Using VASP 6.6.1, the formation energy and mean nearest-neighbour distance of the 11 crystals of space group R-3m that contain sulfur collected in this table were computed with r2SCAN+D3(BJ). The column of mean atomic masses is derived from the formulas rather than computed.

| crystal | mean atomic mass (u) | formation energy (eV/atom) | mean nearest-neighbour distance (Å) |
|---|---|---|---|
| ZrHf3S8 | 73.6 | −1.881 | 2.537 |
| Sc2Te2S | 75.4 | −1.637 | 2.779 |
| NbS2 | 52.3 | −1.235 | 2.471 |
| Nb2CS2 | 52.4 | −1.102 | 2.335 |
| ZnGa2S4 | 47.6 | −0.864 | 2.269 |
| LiSbS2 | 48.2 | −0.820 | 2.688 |
| InBi3S6 | 93.4 | −0.548 | 2.718 |
| PtSeS | 102.0 | −0.455 | 2.436 |
| Bi2Sb2S3 | 108.2 | −0.323 | 2.812 |
| As4S3 | 56.6 | −0.087 | 2.511 |
| P2Te2S | 69.8 | 0.131 | 2.639 |

For these entries, knowing the mean atomic mass does not allow the formation energy to be judged in any clear way.